For 13 point defects in crystals that contain silicon the table gives maximum gap near the Fermi level and change in volume per atom, each value calculated at the r2SCAN level with the unnamed code.

```
crystal,crystal structure,defect,max. gap near the Fermi level (eV),change in volume (%)
SiC,P6_3mc,12.5% In,0.26,6.10
Si12Ge3Sn,Cm,"P-doped, cell of 48 atoms",0.36,-0.56
SiGe4,I-4m2,"P-doped, cell of 30 atoms",0.49,0.20
Si7Ge3,Imm2,6.67% As,0.67,-0.17
Si9Ge,Cm,"P-doped, cell of 30 atoms",0.81,-0.85
HfSiO4,I4_1/amd,25% Re,1.40,4.90
ZnSiP2,I-42d,"Sn-doped, cell of 32 atoms",1.56,2.30
Si5GeN8,I-4,"Bi-doped, cell of 56 atoms",2.11,3.02
Si3N4,P6_3/m,"Pd-doped, cell of 42 atoms",3.11,1.71
Al2SiGeO7,Cm,14.3% F,3.11,29.08
ZnSiN2,I-42d,"Mg-doped, cell of 40 atoms",3.81,0.31
Si3SnO8,Immm,"Al-doped, cell of 48 atoms",4.55,1.07
ZrSiO4,I4_1/amd,"Y-doped, cell of 48 atoms",5.15,1.56
```

Sorting by change in volume per atom leaves the maximum gaps near the Fermi level scattered, so for this set there is no clear link between them. Averaged over the 4 crystals that contain oxygen, the maximum gap near the Fermi level is 3.55 eV. For the remaining ones it is 1.46 eV. Y-doped ZrSiO4 comes out with the largest maximum gap near the Fermi level in the table, 5.15 eV, while SiC with 12.5% In has the smallest, 0.26 eV.